## Density of states near the Fermi level and defect formation energy for a set of point defects in crystals that contain lutetium

For 8 point defects in crystals that contain lutetium, the density of states near the Fermi level and defect formation energy were calculated with PBEsol, using GPAW 26.7.0, and are given in the following table.

```
crystal      crystal structure                                                                                    defect  DOS within 0.4 eV of the Fermi level (states/eV per atom)  defect formation energy (eV)
LuInAu2                Heusler                                                              Lu vacancy, cell of 31 atoms                                                       0.40                          2.97
LuCu5                    I-4m2  Lu-on-Cu antisite (6-fold site), −2% biaxial strain in the (001) plane, cell of 24 atoms                                                       0.40                          2.83
LuH2                    I4/mmm                       Lu vacancy, −2% biaxial strain in the (001) plane, cell of 23 atoms                                                       0.19                          1.51
LuMg6Sc                  P-6m2                                                Mg vacancy (site 2 of 2), cell of 23 atoms                                                       0.82                          1.48
Lu2AgIrBi2                 R3m                                                              Ir vacancy, cell of 23 atoms                                                       0.22                          1.28
LuZnCuAs2                 P3m1                                                         Cu interstitial, cell of 31 atoms                                                       0.17                          1.26
LaLu2Ga4In5               Pmm2                                                In vacancy (site 2 of 5), cell of 23 atoms                                                       0.45                          1.03
LuGa3               Cu3Au type                                                       Ga-on-Lu antisite, cell of 32 atoms                                                       0.34                          0.74
```

The density of states near the Fermi level gives no reliable indication of the defect formation energy in this set. The highest defect formation energy in the table belongs to the Lu vacancy in LuInAu2, with 2.97 eV, and the lowest to the Ga-on-Lu antisite in LuGa3, with 0.74 eV. All defects considered are neutral. Their energies are given for exchange of atoms with the pure elements.